Density of states near the Fermi level, degree of spin polarisation near the Fermi level and net spin moment per atom of crystals of space group P3m1 that contain sulfur

The following table gives density of states near the Fermi level, degree of spin polarisation near the Fermi level and net spin moment per atom for 7 crystals of space group P3m1 that contain sulfur, as calculated by SIESTA 5.4.2 at the vdW-DF-cx level. Structure relaxation was carried out with PBE+D3(BJ) prior to the calculations reported here. The mean atomic mass is not a calculated result. It follows from the chemical formula.

```
crystal    mean atomic mass (u)  DOS within 0.2 eV of the Fermi level (states/eV per atom)  degree of spin polarisation (%)  net moment per atom (μB)
VSbS4                      50.2                                                      0.507                             43.8                     0.178
VWSe2S2                    76.1                                                      0.267                             42.9                     0.133
VSn2Se3S3                  69.1                                                      0.262                             76.0                     0.116
V2TeSeS2                   62.1                                                      0.552                              8.7                     0.257
VReTeS3                    76.8                                                      0.730                             24.6                     0.102
VWSeS3                     68.3                                                      0.323                             23.5                     0.112
Zr2VSe3S3                  62.9                                                      0.262                             64.0                     0.115
```

Of all entries, VSn2Se3S3 has the highest degree of spin polarisation near the Fermi level, at 76.0 %, and V2TeSeS2 the lowest, at 8.7 %. Crystals with a higher density of states near the Fermi level tend to have a lower degree of spin polarisation near the Fermi level. One exception: density of states near the Fermi level is 0.507 states/eV per atom for VSbS4 and 0.267 states/eV per atom for VWSe2S2, while degree of spin polarisation near the Fermi level is 43.8 % for VSbS4 and 42.9 % for VWSe2S2, so the degree of spin polarisation near the Fermi level of VSbS4 is higher despite its higher density of states near the Fermi level.